Crystals of space group Pm-3m that contain carbon and their linear thermal expansion coefficient at 300 K, lattice parameter a, Grüneisen parameter and Poisson's ratio

Here we collect the linear thermal expansion coefficient at 300 K, lattice parameter a, Grüneisen parameter and Poisson's ratio of 9 crystals of space group Pm-3m that contain carbon. The values come from calculations with PET-OMAD-S, run in UPET.

<table>
<tr><th>crystal</th><th>linear thermal expansion at 300 K (×10⁻⁶/K)</th><th>a (Å)</th><th>Grüneisen parameter at 300 K</th><th>Poisson's ratio</th></tr>
<tr><td>Ti3InC</td><td>7.50</td><td>4.20</td><td>1.403</td><td>0.272</td></tr>
<tr><td>TiTa3C4</td><td>6.22</td><td>4.41</td><td>1.934</td><td>0.261</td></tr>
<tr><td>Ti3AlC</td><td>5.83</td><td>4.14</td><td>1.097</td><td>0.244</td></tr>
<tr><td>Ti3CdC</td><td>7.32</td><td>4.19</td><td>1.364</td><td>0.237</td></tr>
<tr><td>Hf3NbC4</td><td>6.24</td><td>4.56</td><td>1.757</td><td>0.228</td></tr>
<tr><td>Zr3TaC4</td><td>6.52</td><td>4.60</td><td>1.810</td><td>0.224</td></tr>
<tr><td>Lu3PbC</td><td>9.18</td><td>4.74</td><td>1.343</td><td>0.221</td></tr>
<tr><td>ZrHf3C4</td><td>6.13</td><td>4.63</td><td>1.597</td><td>0.221</td></tr>
<tr><td>Sc3PbC</td><td>9.32</td><td>4.51</td><td>1.380</td><td>0.181</td></tr>
</table>

- The smallest lattice parameter a belongs to Ti3AlC (4.14 Å). The largest belongs to Lu3PbC (4.74 Å).
- The Poisson's ratio and the lattice parameter a tend to move in opposite directions. A higher Poisson's ratio usually goes with a smaller lattice parameter a.
- An exception is Ti3InC. Its Poisson's ratio of 0.272 is higher than the 0.244 of Ti3AlC. Its lattice parameter a of 4.20 Å is larger than the 4.14 Å of Ti3AlC.